These 9 crystals of the CsCl type are listed with their Fermi velocity and density of states near the Fermi level, which we calculated with r2SCAN in GPAW. Before these calculations, the structures had been relaxed with PBEsol. Unlike the other columns, the mean atomic mass is fixed by the formula rather than calculated.

```
crystal  mean Fermi velocity (×10⁵ m/s)  DOS within 0.2 eV of the Fermi level (states/eV per atom)  mean atomic mass (u)
NaSi                              11.54                                                      0.375                 25.54
ScCu                               5.49                                                      0.620                 54.25
NiGe                               6.88                                                      0.443                 65.66
YCu                                6.39                                                      0.541                 76.23
ZnAg                              14.76                                                      0.230                 86.62
ZrIn                               3.53                                                      1.093                103.02
CaHg                               8.91                                                      0.510                120.33
MnPt                               7.65                                                      0.435                125.01
YHg                                4.50                                                      0.807                144.75
```

Looking at Fermi velocity, the range runs from 3.53 ×10⁵ m/s for ZrIn up to 14.76 ×10⁵ m/s for ZnAg. As the density of states near the Fermi level goes up, the Fermi velocity mostly goes down. Compare CaHg and NiGe. The density of states near the Fermi level of CaHg is higher (0.510 states/eV per atom against 0.443 states/eV per atom), but its Fermi velocity is higher (8.91 ×10⁵ m/s against 6.88 ×10⁵ m/s).